Ionisation energy, band gap and electron affinity for a set of single layers

The values in the table come from PBE+D3(BJ) calculations in CP2K 2026.2 and give the ionisation energy, band gap and electron affinity of 7 single layers. Before these calculations, the crystal structures are relaxed with PBE.

| crystal | ionisation energy (eV) | band gap (eV) | electron affinity (eV) |
|---|---|---|---|
| ZnHgCl4 | 7.55 | 2.521 | 5.03 |
| ZnHgBr4 | 6.92 | 2.102 | 4.82 |
| Cd2SnBr6 | 6.68 | 2.674 | 4.00 |
| Hg2SnBr6 | 6.64 | 1.631 | 5.01 |
| ZnHgI4 | 6.26 | 2.064 | 4.20 |
| Al2SeS | 5.94 | 2.016 | 3.92 |
| AlInCdSe4 | 5.07 | 0.363 | 4.71 |

The ionisation energy is highest for ZnHgCl4, at 7.55 eV, and lowest for AlInCdSe4, at 5.07 eV. In most cases, a crystal with a higher ionisation energy also has a larger band gap. The tendency does not hold for ZnHgCl4 and Cd2SnBr6. With 7.55 eV against 6.68 eV, ZnHgCl4 has the higher ionisation energy, yet its band gap is smaller: 2.521 eV against 2.674 eV. Splitting the table, we find a mean ionisation energy of 6.84 eV for the 4 crystals that contain mercury and of 5.90 eV for the rest.